The minimum direct gaps of the 9 crystals of space group P-3m1 in the following table are calculated values, obtained with PBEsol+D3(BJ) as implemented in GPAW 26.7.0. Each structure entered these calculations after a prior relaxation with PBE+D3(BJ). The mean atomic mass needs no calculation of the crystal and is obtained from the formula alone.

| crystal | mean atomic mass (u) | minimum direct gap (eV) |
|---|---|---|
| Ga2SeS | 62.62 | 1.096 |
| Al2S3 | 30.03 | 1.748 |
| CaB2I8 | 97.90 | 1.377 |
| Al2Se3 | 58.18 | 1.104 |
| CdH2O2 | 29.28 | 1.946 |
| CdB2I8 | 104.48 | 0.716 |
| CdI2 | 122.07 | 2.226 |
| ZnB2I8 | 100.20 | 0.559 |
| CdBr2 | 90.74 | 2.686 |

The values give no clear sign that the mean atomic mass depends on the minimum direct gap here. At one end of the range stands CdBr2, whose minimum direct gap of 2.686 eV is the largest in the table, and at the other end ZnB2I8, with 0.559 eV. The 3 crystals that contain boron have a mean minimum direct gap of 0.884 eV, while the remaining ones average 1.801 eV.